For 15 crystals of space group C2/m, the table lists band gap, effective hole mass, effective electron mass and density. These are calculated values, obtained with PBE in VASP.

```
crystal     band gap (eV)  hole mass (mₑ)  electron mass (mₑ)  density (g/cm³)
CsRbLi4Cl6          5.185            1.28                0.44              2.6
HfSi3O8             3.418            1.58                0.76              5.9
Pb2SO5              3.168            1.98                0.59              6.6
KZr2BiO6            3.019            0.72                1.34              4.7
Cd2P2O7             2.870            1.64                0.40              4.6
CsLiAu2S2           2.049            1.05                0.39              5.1
Sc4In3N7            1.403            0.47                0.90              6.1
KAu3S2              1.246            2.00                0.37              6.8
MgPbC2N4            0.977            0.44                0.43              4.6
Ca2SnPbO6           0.905            1.59                0.41              6.0
Y2ScAl2N5           0.837            0.44                0.33              4.8
ZrSiGe4N8           0.747            0.39                0.19              5.8
Sc5Ga2N7            0.478            0.42                0.34              4.9
Bi4PBrO4            0.419            0.56                0.18              8.4
TlAg3Se2            0.343            0.30                0.22              7.7
```

The effective electron mass is largest for KZr2BiO6, at 1.34 mₑ, and smallest for Bi4PBrO4, at 0.18 mₑ. In most cases a larger effective electron mass goes with a larger band gap, although there are exceptions. There are exceptions, such as KZr2BiO6 compared with CsRbLi4Cl6. The effective electron mass is larger for KZr2BiO6, at 1.34 mₑ rather than 0.44 mₑ, and yet the band gap is smaller, at 3.019 eV rather than 5.185 eV. MgPbC2N4 is another exception: its effective electron mass is larger than that of CsLiAu2S2 (0.43 mₑ against 0.39 mₑ), yet its band gap is smaller (0.977 eV against 2.049 eV).

Measured volumes are usually a little smaller than those from PBE, which means its densities run slightly low.